# The lattice parameter b, lattice parameter c and minimum optical phonon frequency of crystals of space group C222 that contain tungsten

In this example, MACE and MACE-MPA-0 were used to calculate the lattice parameter b, lattice parameter c and minimum optical phonon frequency for 15 crystals of space group C222 that contain tungsten, and the results are collected in the table below. Keep in mind that the mean atomic mass needs no calculation of this kind, since the formula already fixes it.

```
crystal     mean atomic mass (u)  b (Å)  c (Å)  min. optical phonon at Γ (cm⁻¹)
WMo2Si6                    60.47   8.01   6.53                              139
Ta2WMoSi8                  72.20   8.74   4.68                               95
Cr2WSi6                    50.70   7.85   6.37                              158
NbAl6W2                    69.16   8.44   6.87                              -67
Ta4W4SiCN4                111.09   8.90   6.28                              -59
NbW2Si6                    69.90   8.06   6.59                              129
W2MoSi6                    70.24   7.99   6.54                              127
Zr2WMoSi8                  57.24   8.87   4.86                               78
Ta2WSi6                    79.36   8.16   6.60                              130
Al4Cu2W3                   87.39   8.07   6.69                              -99
Ti2WGe6                    79.48   8.56   6.76                               99
Ti2Al4W3                   83.91   8.33   6.85                              -62
Al4Ni2W3                   86.31   8.05   6.67                              -83
Hf2WMoSi8                  71.79   8.83   4.84                               70
Al4Pt2W3                  116.62   8.37   6.84                              -83
```

Next, compare minimum optical phonon frequency and mean atomic mass. In this table, a higher minimum optical phonon frequency usually goes along with a lower mean atomic mass. Looking closely, Ti2WGe6 and NbAl6W2 do not fit the pattern. The minimum optical phonon frequency is 99 cm⁻¹ for Ti2WGe6 and -67 cm⁻¹ for NbAl6W2, while the mean atomic mass is 79.48 u for Ti2WGe6 and 69.16 u for NbAl6W2, so the mean atomic mass of Ti2WGe6 is higher. Another counterexample comes from Ta2WSi6 and Zr2WMoSi8. If you look at the minimum optical phonon frequency, Ta2WSi6 has the higher value (130 cm⁻¹ against 78 cm⁻¹). Now look at the mean atomic mass. Here Ta2WSi6 has 79.36 u and Zr2WMoSi8 has 57.24 u, so the mean atomic mass of Ta2WSi6 is higher than that of Zr2WMoSi8. Some phonon frequencies in a table like this one can be negative. By convention these stand for imaginary frequencies, which show that the structure is not stable in this form.